Below are 10 films with (001) faces. For each, the ionisation energy, band gap and electron affinity were calculated. The calculations used r2SCAN in VASP. The geometries were not relaxed in these runs. They had been relaxed with PBE before.

| crystal | crystal structure | film | ionisation energy (eV) | band gap (eV) | electron affinity (eV) |
|---|---|---|---|---|---|
| LuN(001) | rock salt | 11.8 Å | 3.479 | 0.6 | 2.85 |
| ScN(001) | rock salt | 6.8 Å | 3.648 | 0.5 | 3.11 |
| Na4IrO4(001) | I4/m | 4.8 Å | 3.904 | 1.3 | 2.58 |
| Si(001) | Cmcm | 6.4 Å, H-capped | 4.686 | 1.0 | 3.71 |
| SrCO3(001) | Pnma | 12.7 Å | 4.787 | 4.4 | 0.35 |
| ZnAs(001) | Pbca | 3.8 Å | 4.875 | 1.3 | 3.61 |
| AgCl(001) | rock salt | 14.0 Å | 5.717 | 1.5 | 4.20 |
| Ag2CO3(001) | P2_1/m | 15.0 Å | 6.342 | 1.1 | 5.27 |
| Li2CO3(001) | C2/c | 8.7 Å | 6.391 | 5.8 | 0.59 |
| RbBH4(001) | F-43m | 10.4 Å | 6.851 | 6.4 | 0.49 |

In ionisation energy, RbBH4(001) leads the table with 6.851 eV. LuN(001) comes last with 3.479 eV. In most pairs of crystals, the one with the higher ionisation energy also has the larger band gap. Check Ag2CO3(001) and SrCO3(001) for yourself. Ag2CO3(001) has the higher ionisation energy (6.342 eV, against 4.787 eV for SrCO3(001)), yet its band gap (1.1 eV) is smaller than that of SrCO3(001) (4.4 eV). The ionisation energy is almost equal for SrCO3(001) (4.787 eV) and ZnAs(001) (4.875 eV). The band gap is not: 4.4 eV for SrCO3(001), 1.3 eV for ZnAs(001). Averaged over the 3 crystals that contain carbon, the ionisation energy is 5.840 eV. Averaged over the others, it is 4.737 eV.